# Electron affinity, ionisation energy and minimum direct gap for films with (001) faces that contain oxygen

We calculated the electron affinity, ionisation energy and minimum direct gap of 8 films with (001) faces that contain oxygen at the HSE06@PBE level with GPAW 26.7.0. The values are listed in the table below. Structural relaxation had been carried out with PBEsol before the present calculations.

```
crystal           crystal structure                    film  electron affinity (eV)  ionisation energy (eV)  minimum direct gap (eV)
Ba2SnO4(001)                 I4/mmm                  13.3 Å                    1.07                   5.005                      4.0
Ta3In3Se4O8(001)                  –  8 Å, Se at the surface                    5.14                   6.309                      1.7
MgO(001)                          –  8 Å, Mg at the surface                    1.38                   6.528                      5.1
Ge3Sn2O10(001)                    –  7 Å, Sn at the surface                    5.21                   7.069                      1.9
Ag2CO3(001)                  P2_1/m                  14.8 Å                    5.13                   7.309                      2.2
ZrO2(001)                  P4_2/mnm                   6.5 Å                    1.77                   7.708                      6.0
KClO4(001)                     Pnma                   7.3 Å                    1.24                   8.889                      7.7
ZnWO4(001)                     P2/c                   4.9 Å                    3.27                   9.111                      5.8
```

The values of minimum direct gap span the interval between 1.7 eV, for Ta3In3Se4O8(001), and 7.7 eV, for KClO4(001). As a rule, though not in every case, the ionisation energy is higher for crystals whose minimum direct gap is larger. Ba2SnO4(001) and Ge3Sn2O10(001) provide a counterexample. The minimum direct gap of Ba2SnO4(001) is larger (4.0 eV against 1.9 eV), but the ionisation energy of Ba2SnO4(001) is lower (5.005 eV against 7.069 eV).